# Table of densities of states near the Fermi level for crystals that contain antimony

The table lists the densities of states near the Fermi level of 16 crystals that contain antimony, calculated with PBE in Quantum ESPRESSO 7.5. Geometries were taken from a prior relaxation with PBEsol. The column of mean atomic mass is derived from the formula alone and involves no calculation.

```
crystal             DOS within 0.2 eV of the Fermi level (states/eV per atom)  mean atomic mass (u)
Ag2AuSb3 (Fmm2)                                                          0.43                 129.7
SiPbSb2 (P3m1)                                                           0.24                 119.7
Ag3Sb (Pmm2)                                                             0.28                 111.3
Ru3Sb (Cu3Au type)                                                       1.68                 106.2
Ru3Sb (Pmmn)                                                             0.98                 106.2
InNiSb2 (P-4m2)                                                          0.45                 104.3
BaCd2SbP (P3m1)                                                          0.03                 103.0
GaInSbAs (R3m)                                                           0.10                  95.3
ZrCu2Sb2 (P-3m1)                                                         0.38                  92.4
MgSb2 (P2_1/m)                                                           0.33                  89.3
GaSb3As3P (Pmm2)                                                         0.23                  86.3
GaSbAs2 (P-4m2)                                                          0.48                  85.3
InNi2CuSb (P3m1)                                                         0.36                  83.5
BaFe2SbP (I4mm)                                                          0.69                  80.4
Ni3Sb (Pmmn)                                                             0.72                  74.5
Ba2VSbO6 (Fm-3m)                                                         0.55                  54.3
```

No clear connection between the mean atomic mass and the density of states near the Fermi level appears in these data.